Below we give the formation energy and bulk modulus for 21 crystals of space group C2/m, as calculated with rVV10 in the unnamed code.

```
crystal      formation energy (eV/atom)  bulk modulus (GPa)
InSbS                            −0.371                19.5
MgMnBr2Cl2                       −1.525                22.8
Al2Se5                           −0.573                23.2
Ga2SeS4                          −0.513                23.7
MnCoBr2Cl2                       −0.878                24.0
SbAsS3                           −0.278                24.8
MnNiBr2Cl2                       −0.906                26.3
SnPb3Se4                         −0.364                26.6
GePb3Se4                         −0.315                26.9
MnZnCl4                          −1.249                27.3
Hg3Sb2S2Cl8                      −0.814                27.7
PdSiS3                           −0.625                30.0
Zr2TiTe6                         −0.767                30.8
Hg3Bi2S2Cl8                      −0.888                31.5
BiAsTe3                          −0.084                34.0
TiSn2Se2S4                       −0.662                36.5
Ge3As2P                          −0.025                36.9
SiP                              −0.144                37.3
GeP                              −0.016                37.8
GeSnBi4S8                        −0.489                41.0
NbMoS4                           −1.060                54.3
```

The entries do not reveal a consistent dependence of the bulk modulus on the formation energy. The 4 crystals that contain manganese have a mean formation energy of −1.139 eV/atom, and the remaining ones a mean formation energy of −0.470 eV/atom.